For this exercise, the minimum direct gap, density and mean nearest-neighbour distance of 12 crystals that contain magnesium were calculated with vdW-DF3-opt2, using Quantum ESPRESSO, and collected in the table below. The mean atomic mass in the table was not a result of the calculations but followed directly from the formula.

| crystal | structure | minimum direct gap (eV) | mean atomic mass (u) | density (g/cm³) | mean nearest-neighbour distance (Å) |
|---|---|---|---|---|---|
| MgCu2SnS4 | I-42m | 0.2 | 49.79 | 4.00 | 2.3424 |
| MgCu2SnS4 | I-4 | 0.2 | 49.79 | 4.00 | 2.3400 |
| MgAl2Se4 | R-3m | 1.0 | 56.31 | 3.87 | 2.4103 |
| Mg4ZnHgO6 | P-3m1 | 1.1 | 38.27 | 6.14 | 2.1449 |
| Mg4ZnSnO6 | P-3m1 | 1.2 | 31.44 | 4.96 | 2.1578 |
| MgSc2Se4 | R-3m | 1.9 | 61.44 | 3.73 | 2.5469 |
| Mg2Si | antifluorite | 1.9 | 25.56 | 2.00 | 2.7439 |
| Mg4ZnCdO6 | P-3m1 | 2.2 | 30.92 | 5.06 | 2.1395 |
| MgMoO4 | I4_1/a | 2.3 | 30.71 | 4.66 | 1.8645 |
| MgTe | wurtzite | 2.4 | 75.95 | 3.73 | 2.7978 |
| MgZnS2 | P-4m2 | 2.5 | 38.45 | 3.03 | 2.3731 |
| MgH6C2 | P2_1/c | 3.5 | 6.04 | 1.19 | 1.2301 |

Crystals with a larger mean nearest-neighbour distance mostly had a higher mean atomic mass as well, though the tendency was not strict. Comparing Mg2Si with MgCu2SnS4 (I-4) gave a counterexample. The mean nearest-neighbour distance of Mg2Si, 2.7439 Å, was larger than that of MgCu2SnS4 (I-4), 2.3400 Å, whereas its mean atomic mass, 25.56 u, was lower than the 49.79 u found for MgCu2SnS4 (I-4). For Mg2Si and MgTe, the mean nearest-neighbour distance hardly differed (2.7439 Å against 2.7978 Å), yet the mean atomic mass was 25.56 u for the first and 75.95 u for the second. The mean nearest-neighbour distance was largest for MgTe and smallest for MgH6C2, with values of 2.7978 Å and 1.2301 Å.